For 13 crystals that contain arsenic, density, volume per atom and band gap were calculated with r2SCAN in the unnamed plane-wave code and are tabulated below. Unlike the other columns, the mean atomic mass follows from the formula alone.

```
crystal	density (g/cm³)	mean atomic mass (u)	volume per atom (Å³)	band gap (eV)
PtAs2 (P-3m1)	10.297	114.97	18.541	0.0
In2AsP (Cm)	5.143	83.88	27.082	0.5
Mo3As2P (P-62c)	8.328	78.11	15.575	0.0
FeAs2 (Pnnm)	7.592	68.56	14.997	0.5
GaB2SbAs2 (P3m1)	5.541	60.49	18.130	0.5
Al6Sb3As2P (Cm)	3.822	59.00	25.630	0.9
Al7GaAs8 (P-4m2)	3.893	53.62	22.870	1.8
YAlAsN (P3m1)	4.182	51.20	20.331	2.1
Ga6AsN5 (Cm)	6.027	46.94	12.934	0.0
AlGaAsN (P222_1)	4.801	46.41	16.050	0.0
AlGa3AsN3 (Cm)	5.412	44.14	13.542	0.0
Al2InAsN4 (P-42m)	4.872	37.47	12.768	0.0
Li2AsCl (P-6m2)	2.734	31.06	18.866	0.0
```

Of all entries, In2AsP has the largest volume per atom, at 27.082 Å³, and Al2InAsN4 the smallest, at 12.768 Å³. Crystals whose volume per atom is larger tend to have a larger band gap as well. Compared with FeAs2, Li2AsCl has a larger volume per atom (18.866 Å³, 14.997 Å³) and still a smaller band gap (0.0 eV, 0.5 eV). In a further exception, the volume per atom of In2AsP is larger than that of YAlAsN, 27.082 Å³ against 20.331 Å³, while its band gap is smaller, 0.5 eV against 2.1 eV. Crystals that contain phosphorus (3 in all) average 22.762 Å³ in volume per atom, against 16.903 Å³ for the remaining ones.